For each of 6 crystals of space group F-43m, the Drude plasma energy and formation energy were calculated with PBE, using VASP 6.6.1, and are entered in the table.

```
crystal   Drude plasma energy (eV)  formation energy (eV/atom)
TiTaAlMo                      1.76                     −0.2227
AlCuWMo                       5.27                      0.1662
Sc2AgSn                       2.61                     −0.0809
Li2AlAg                       7.49                     −0.2562
TiAlWMo                       3.54                     −0.1255
AlAgRhRu                      4.25                     −0.0398
```

Sorting by formation energy does not put the Drude plasma energy in any recognisable order.